# Films with (110) faces that contain sulfur: electron affinity and band gap

This brief collects calculated values of electron affinity and band gap for 8 films with (110) faces that contain sulfur. All calculations were done with PBEsol in GPAW.

| crystal | crystal structure | film | electron affinity (eV) | band gap (eV) |
|---|---|---|---|---|
| RbInS2(110) | I-42d | 5.2 Å | 2.22 | 2.690 |
| SiS2(110) | I-42d | 11.4 Å | 4.34 | 2.381 |
| BaS(110) | rock salt | 15.7 Å | 2.25 | 1.571 |
| Cd5Se2S3(110) | – | 10 Å, Se at the surface | 4.35 | 1.344 |
| Zn5Te2S3(110) | – | 10 Å, Te at the surface | 3.37 | 1.239 |
| PbS(110) | rock salt | 8.3 Å | 3.38 | 1.230 |
| InAgS2(110) | I-42d | 8.2 Å | 4.63 | 1.205 |
| Hg5Te2S3(110) | – | 10 Å, Te at the surface | 4.45 | 0.179 |

The band gap is largest for RbInS2(110) and smallest for Hg5Te2S3(110), with values of 2.690 eV and 0.179 eV. As a rule, the electron affinity is smaller where the band gap is larger, though the trend is not strict. For SiS2(110) and Zn5Te2S3(110), the relation is reversed. The band gap of SiS2(110) is larger (2.381 eV against 1.239 eV), but its electron affinity is larger (4.34 eV against 3.37 eV). Cd5Se2S3(110) and PbS(110) also run against the tendency: Cd5Se2S3(110) has the larger band gap (1.344 eV against 1.230 eV), yet its electron affinity is larger (4.35 eV against 3.38 eV).